## Computed effective electron mass, effective hole mass, minimum direct gap and mean nearest-neighbour distance for crystals of two elements

All entries are calculated values: the effective electron mass, effective hole mass, minimum direct gap and mean nearest-neighbour distance of 10 crystals of two elements, computed with r2SCAN+rVV10 using VASP.

```
crystal    structure  electron mass (mₑ)  hole mass (mₑ)  minimum direct gap (eV)  mean nearest-neighbour distance (Å)
ZrS2          P6_3mc               0.711           0.829                      1.8                               2.5659
Zr3N4          I-43d               0.598           1.256                      2.0                               2.0724
MoTe2       P6_3/mmc               0.510           1.349                      1.1                               2.7241
HfSe2      CdI2 type               0.491           0.324                      1.8                               2.6658
CaS        rock salt               0.416           0.515                      3.6                               2.8399
CdCl2           Ibam               0.415           1.178                      3.6                               2.5183
HgI           I4/mmm               0.202           0.549                      2.1                               2.7015
InF        rock salt               0.171           0.229                      1.0                               2.7190
CdTe     zinc blende               0.088           0.202                      1.2                               2.8253
GaAs     zinc blende               0.053           0.120                      1.0                               2.4463
```

The mean nearest-neighbour distance ranges from 2.0724 Å for Zr3N4 to 2.8399 Å for CaS. A comparison of the effective hole mass and mean nearest-neighbour distance columns reveals no consistent trend.